### The minimum direct gap, surface energy and mean nearest-neighbour distance of films that contain bromine, as calculated

The following table holds calculated values of the minimum direct gap, surface energy and mean nearest-neighbour distance for 7 films that contain bromine. The calculations were done with r2SCAN in VASP.

<table>
<tr><th>crystal</th><th>crystal structure</th><th>film</th><th>minimum direct gap (eV)</th><th>surface energy (J/m²)</th><th>mean nearest-neighbour distance (Å)</th></tr>
<tr><td>Cs3BrCl2(10-10)</td><td>P-3m1</td><td>8.6 Å</td><td>4.2</td><td>0.288</td><td>3.29</td></tr>
<tr><td>RbBr(110)</td><td>rock salt</td><td>12.4 Å</td><td>4.4</td><td>0.229</td><td>3.40</td></tr>
<tr><td>BaBr2(001)</td><td>Pnma</td><td>4.9 Å</td><td>5.8</td><td>0.149</td><td>3.21</td></tr>
<tr><td>CsGeBr2Cl(010)</td><td>Cm</td><td>4.0 Å</td><td>3.9</td><td>0.119</td><td>2.64</td></tr>
<tr><td>CuBr(110)</td><td>zinc blende</td><td>8.1 Å</td><td>1.7</td><td>0.097</td><td>2.38</td></tr>
<tr><td>CsCaBr3(10-10)</td><td>P6_3/mmc</td><td>13.4 Å</td><td>4.9</td><td>0.083</td><td>3.06</td></tr>
<tr><td>MgInBr3(001)</td><td>Pnma</td><td>22.7 Å</td><td>2.6</td><td>0.076</td><td>2.74</td></tr>
</table>

The mean nearest-neighbour distance and the minimum direct gap broadly rise together: the crystals with a larger mean nearest-neighbour distance mostly have a larger minimum direct gap. Against this tendency, Cs3BrCl2(10-10) has a larger mean nearest-neighbour distance than CsCaBr3(10-10) (3.29 Å against 3.06 Å) and still a smaller minimum direct gap (4.2 eV against 4.9 eV). The largest minimum direct gap in the table is found for BaBr2(001) (5.8 eV), and the smallest for CuBr(110) (1.7 eV).